## Crystals of space group Imm2 that contain nitrogen and their calculated formation energy and density of states near the Fermi level

The following values of formation energy and density of states near the Fermi level were obtained from PBEsol calculations in VASP for 9 crystals of space group Imm2 that contain nitrogen. The column of mean atomic mass requires no calculation, as it is determined by the formula.

| crystal | formation energy (eV/atom) | mean atomic mass (u) | DOS within 0.2 eV of the Fermi level (states/eV per atom) |
|---|---|---|---|
| CrW2CN2 | −0.1430 | 76.62 | 0.5 |
| V4Ru4N | −0.1916 | 69.12 | 0.9 |
| AlB2P2N | −0.3866 | 20.76 | 0.1 |
| Nb2RuWN3 | −0.5905 | 73.25 | 0.6 |
| Ti2Al2CN | −0.5938 | 29.29 | 0.5 |
| ZrWMoN3 | −0.6587 | 68.84 | 0.5 |
| Ti2NbMoN2 | −1.0781 | 52.10 | 0.9 |
| Ti2VMoN2 | −1.0927 | 45.11 | 0.7 |
| HfTiWN3 | −1.3464 | 75.37 | 0.4 |

Within this table, the mean atomic mass and the formation energy appear to be unrelated. Among these crystals, the formation energy of CrW2CN2 is the highest, at −0.1430 eV/atom. That of HfTiWN3 is the lowest, at −1.3464 eV/atom.

For CrW2CN2 and HfTiWN3, the mean atomic mass is nearly equal (76.62 u and 75.37 u), while the formation energy differs markedly (−0.1430 eV/atom and −1.3464 eV/atom). Separating the 4 crystals that contain titanium from the rest gives a mean formation energy of −1.0277 eV/atom for the former and −0.3941 eV/atom for the latter.

Whether all of these crystals can actually be made is not settled by calculations of this kind, and some exist only on paper.